**Density of states near the Fermi level and surface energy for a set of films with (010) faces**

Using revPBE as implemented in SIESTA 5.4.2, the density of states near the Fermi level and surface energy of 6 films with (010) faces were calculated. The results are shown below.

\begin{tabular}{lrrrr}
\hline
crystal & crystal structure & film & DOS within 0.2 eV of the Fermi level (states/eV per atom) & surface energy (J/m²) \\
\hline
Cu2AgSn(010) & P2\_1/m & 8.9 Å & 0.299 & 0.8 \\
Y2AlSi2Sn(010) & C2/m & 6.2 Å & 0.529 & 0.9 \\
TiSi(010) & Cmmm & 8.3 Å & 0.901 & 1.1 \\
TcO2(010) & P2\_1/c & 4.8 Å & 0.501 & 1.3 \\
TiVSi4(010) & Amm2 & 6.9 Å & 0.537 & 1.7 \\
TiMo(010) & Cmmm & 13.9 Å & 1.272 & 2.2 \\
\hline
\end{tabular}

The surface energy is highest for TiMo(010) and lowest for Cu2AgSn(010), with values of 2.2 J/m² and 0.8 J/m². Where the density of states near the Fermi level is higher, the surface energy is mostly higher as well. Y2AlSi2Sn(010) goes against this trend. Its density of states near the Fermi level is higher than that of TcO2(010), 0.529 states/eV per atom against 0.501 states/eV per atom. Yet its surface energy is lower, 0.9 J/m² against 1.3 J/m². Averaged over the 3 crystals that contain titanium, the surface energy is 1.7 J/m², compared with 1.0 J/m² for the rest. Although their densities of states near the Fermi level are close (0.529 states/eV per atom for Y2AlSi2Sn(010), 0.537 states/eV per atom for TiVSi4(010)), the surface energies of Y2AlSi2Sn(010) and TiVSi4(010) differ clearly: 0.9 J/m² against 1.7 J/m².